### Results on volumes per atom for crystals of space group R-3m

For 13 crystals of space group R-3m, volumes per atom were calculated with Quantum ESPRESSO 7.5 at the PBE level, and the results are collected below. As for the mean atomic mass, it is given by the formula rather than computed.

```
crystal    volume per atom (Å³)  mean atomic mass (u)
Al6C3N2                    11.4                  20.5
MnCu6O8                    10.3                  37.6
Ca2NF                      15.8                  28.3
Zn2Ag3                     16.8                  90.9
Ca2AsF                     22.6                  43.5
K2Al2SO3                   20.1                  26.5
NaRuO2                     11.1                  39.0
As                         22.6                  74.9
Ca2PF                      21.5                  32.5
YSc2Ga2N5                  11.4                  38.8
NiCu                       11.3                  61.1
Hf2Ti3C5                   11.2                  56.1
V2CN                        8.9                  32.0
```

No clear connection between volume per atom and mean atomic mass appears in these results.